**Calculated band gap, ionisation energy and electron affinity in films with (010) faces**

Calculations with r2SCAN in VASP 6.6.1 gave band gap, ionisation energy and electron affinity for 9 films with (010) faces. The table collects the results. The crystal structures had been relaxed beforehand with PBEsol.

```
crystal        crystal structure                    film  band gap (eV)  ionisation energy (eV)  electron affinity (eV)
ZrHfO4(010)               P2_1/m                   7.1 Å          4.046                   6.085                     2.0
HfTiO4(010)               P2_1/m                   3.8 Å          4.609                   7.939                     3.3
ZnCd3Te4(010)                 Cm                   9.0 Å          2.252                   5.624                     3.4
InAlN2(010)               Pna2_1                  13.3 Å          1.738                   5.767                     4.0
CdAs(010)                      –  8 Å, As at the surface          0.951                   4.739                     3.8
KClO3(010)                     –  11 Å, O at the surface          5.662                   7.077                     1.4
MgSiN2(010)               Pna2_1                  12.9 Å          3.531                   5.709                     2.2
CuAgS(010)                  Cmcm                  13.5 Å          0.446                   4.929                     4.5
ZnGeN2(010)               P2_1/c                  12.7 Å          1.806                   6.045                     4.2
```

The electron affinity is largest for CuAgS(010) (4.5 eV). It is smallest for KClO3(010) (1.4 eV). Crystals with a larger band gap mostly have a smaller electron affinity. The rule has exceptions. The tendency fails for ZnGeN2(010) and CdAs(010). The band gap is 1.806 eV for ZnGeN2(010) and 0.951 eV for CdAs(010). The electron affinity is 4.2 eV for ZnGeN2(010) and 3.8 eV for CdAs(010), so that of ZnGeN2(010) is larger. Split the table by whether the crystals contain oxygen. The 3 that do have a mean electron affinity of 2.2 eV. The others have a mean of 3.7 eV.